## Ionisation energy, electron affinity and minimum direct gap: calculated values for films that contain aluminium

Below are the ionisation energy, electron affinity and minimum direct gap of 11 films that contain aluminium. Each value was computed with PBE in GPAW. Structural relaxation preceded the calculations and was done with PBEsol.

| crystal | crystal structure | film | ionisation energy (eV) | electron affinity (eV) | minimum direct gap (eV) |
|---|---|---|---|---|---|
| TaAlO4(010) | Pbcn | 5.6 Å | 7.5 | 3.186 | 4.360 |
| AlGaO3(100) | C2/m | 11.8 Å | 7.1 | 3.804 | 3.337 |
| ScAlO3(11-20) | R3c | 7.6 Å | 6.6 | 2.939 | 3.688 |
| GaAlN2(100) | Pmn2_1 | 9.4 Å | 5.9 | 3.379 | 2.493 |
| Al3GaP4(010) | Cm | 7.7 Å | 5.8 | 3.921 | 1.883 |
| AlGaInP3(010) | Cm | 3.9 Å | 5.7 | 3.689 | 2.101 |
| Al2GaInP4(010) | Cm | 5.9 Å | 5.5 | 4.969 | 0.550 |
| Al2O3(0001) | R-3c | 4.3 Å | 5.5 | 2.127 | 3.389 |
| Al2PN(11-20) | P3m1 | 5.2 Å | 5.4 | 3.921 | 1.639 |
| InAlN2(11-20) | P3m1 | 8.3 Å | 5.3 | 4.238 | 1.035 |
| Al2SbP(11-20) | R3m | 8.2 Å | 5.0 | 4.076 | 1.211 |

- TaAlO4(010) has the highest ionisation energy in the table (7.5 eV). The lowest ionisation energy is found for Al2SbP(11-20) (5.0 eV).
- There is a general tendency for the minimum direct gap to be larger where the ionisation energy is higher.
- The tendency does not hold for Al3GaP4(010) and Al2O3(0001). The ionisation energy of Al3GaP4(010), 5.8 eV, is higher than that of Al2O3(0001), 5.5 eV, but its minimum direct gap, 1.883 eV, is smaller than the 3.389 eV of Al2O3(0001).